## Crystals that contain oxygen: minimum direct gaps

This table contains calculated minimum direct gaps for 19 crystals that contain oxygen. Method: PBEsol. Program: GPAW 26.7.0. Structures: relaxed with LDA prior to the calculations reported here. Unlike the other quantities, the mean atomic mass requires no calculation beyond the formula. The calculations say nothing about whether all of these crystals can be prepared. Some are purely hypothetical.

| crystal | mean atomic mass (u) | minimum direct gap (eV) |
|---|---|---|
| LaScO3 (P3m1) | 46 | 3.866 |
| ScBiO3 (P3m1) | 60 | 1.405 |
| Mg5ZnO6 (P-3m1) | 24 | 3.707 |
| Sr2TiSnO6 (I4/m) | 44 | 3.281 |
| LiNbO3 (R-3c) | 30 | 2.674 |
| HfO2 (fluorite) | 70 | 3.781 |
| GaPO4 (P3_121) | 27 | 4.918 |
| YBiTeO2 (I4mm) | 91 | 1.546 |
| Zr2TiO6 (Immm) | 36 | 1.900 |
| BaSrHf2O6 (Amm2) | 68 | 3.816 |
| BaZr2PbO6 (P4/mmm) | 62 | 3.519 |
| NbInPb2O6 (P4/mmm) | 72 | 1.596 |
| BaSrTi2O6 (Fm-3m) | 42 | 1.856 |
| HfO2 (rutile) | 70 | 3.966 |
| SnPbO3 (Amm2) | 75 | 2.614 |
| Zr2HfO6 (Immm) | 51 | 3.629 |
| MgSn2O4 (Imma) | 47 | 1.451 |
| SnO2 (rutile) | 50 | 1.165 |
| Mg2ZnO3 (P-3m1) | 27 | 3.317 |

Of all entries, GaPO4 has the largest minimum direct gap, 4.918 eV, and SnO2 the smallest minimum direct gap, 1.165 eV. The data give no consistent trend of minimum direct gap with mean atomic mass. Zr2HfO6 and SnO2 have nearly the same mean atomic mass (51 u and 50 u), but their minimum direct gap differs clearly: 3.629 eV and 1.165 eV. For the 4 entries that contain hafnium, the mean minimum direct gap is 3.798 eV, compared with 2.588 eV for all other entries.